The mean nearest-neighbour distance and density of crystals that contain copper

Calculations with PBEsol in GPAW gave the mean nearest-neighbour distance and density of 19 crystals that contain copper. These values are collected in the table. The mean atomic mass comes from the formula alone. No calculation is needed for it.

| crystal | structure | mean atomic mass (u) | mean nearest-neighbour distance (Å) | density (g/cm³) |
|---|---|---|---|---|
| CaZrCuO4 | I4mm | 37 | 2.029 | 5.361 |
| NaCuCl2 | P3m1 | 39 | 2.385 | 2.860 |
| NiCuSi2 | Pmn2_1 | 45 | 2.312 | 5.886 |
| CaHfCuO4 | I4mm | 49 | 2.028 | 7.184 |
| Cu2WSnO6 | R-3 | 53 | 1.960 | 7.997 |
| Ti2Cu | I4/mmm | 53 | 2.672 | 5.932 |
| Cu6MoSnS8 | Pm | 53 | 2.266 | 4.812 |
| CuAg2AsS4 | I-42m | 60 | 2.315 | 4.900 |
| CoNiCu2 | Imm2 | 61 | 2.464 | 9.289 |
| Cu7Pd | Pmm2 | 69 | 2.515 | 9.582 |
| CuSe | rock salt | 71 | 2.527 | 7.331 |
| NiCu2Sn | Heusler | 76 | 2.590 | 9.451 |
| HfCuAgHgS4 | I-4 | 85 | 2.358 | 6.359 |
| TiCoCuPt | P4mm | 91 | 2.504 | 11.647 |
| InCuAgRh | Pmmm | 97 | 2.712 | 10.550 |
| InCuAgPd | P3m1 | 98 | 2.683 | 10.063 |
| CoCuPtMo9 | P4mm | 98 | 2.705 | 11.298 |
| InCuAg2 | P4/mmm | 99 | 2.804 | 9.960 |
| Cu2AgAu | P3m1 | 108 | 2.597 | 12.340 |

The density ranges from 2.860 g/cm³ for NaCuCl2 to 12.340 g/cm³ for Cu2AgAu. Crystals with a higher density mostly have a higher mean atomic mass as well. Check CaHfCuO4 and CuAg2AsS4 for yourself. CaHfCuO4 has the higher density (7.184 g/cm³, against 4.900 g/cm³ for CuAg2AsS4), yet its mean atomic mass (49 u) is lower than that of CuAg2AsS4 (60 u). The atoms of CuAg2AsS4 are heavier than those of CaHfCuO4. CuAg2AsS4 is still less dense. The reason is space. Its volume per atom is 20.438 Å³, while that of CaHfCuO4 is 11.429 Å³. Density is mass per atom over volume per atom, so the larger volume wins. The tendency fails for CoNiCu2 and HfCuAgHgS4 too. With 9.289 g/cm³ against 6.359 g/cm³, CoNiCu2 has the higher density. Its mean atomic mass, 61 u, is lower than the 85 u found for HfCuAgHgS4. Density is mean atomic mass divided by volume per atom. HfCuAgHgS4 has the higher mean atomic mass. Its volume per atom is also larger, 22.154 Å³ against 10.937 Å³ for CoNiCu2. The volume difference is large enough to make HfCuAgHgS4 the less dense crystal. The crystals that contain cobalt number 3. They have a mean density of 10.745 g/cm³. For the rest it is 7.535 g/cm³.